### Computed elastic constant C33 and longitudinal speed of sound for crystals of space group P-3m1

For 8 crystals of space group P-3m1, the elastic constant C33 and longitudinal speed of sound come from calculations with PET-OMat-S in UPET 0.3.1. The table collects them. The mean atomic mass column is not computed. It is fixed by the chemical formula.

```
crystal   C33 (GPa)  longitudinal speed of sound (km/s)  mean atomic mass (u)
ZrTaC2       466.97                               6.996                    74
FeNi2Pt      315.22                               4.922                    92
Co2PtSi6     206.07                               5.781                    53
Al6Cu2Pt     172.96                               5.364                    54
Ni2Ge3       159.42                               4.207                    67
NiPdBi2      136.17                               3.386                   146
ZnNiSb2      110.53                               3.825                    92
Pb3SeS2       67.85                               3.273                   127
```

The elastic constant C33 and the longitudinal speed of sound tend to rise together. A higher elastic constant C33 usually comes with a higher longitudinal speed of sound. FeNi2Pt and Co2PtSi6 go against this. FeNi2Pt has a higher elastic constant C33 (315.22 GPa against 206.07 GPa), yet its longitudinal speed of sound is lower (4.922 km/s against 5.781 km/s). At the top of the range in elastic constant C33 is ZrTaC2, with 466.97 GPa. At the bottom is Pb3SeS2, with 67.85 GPa.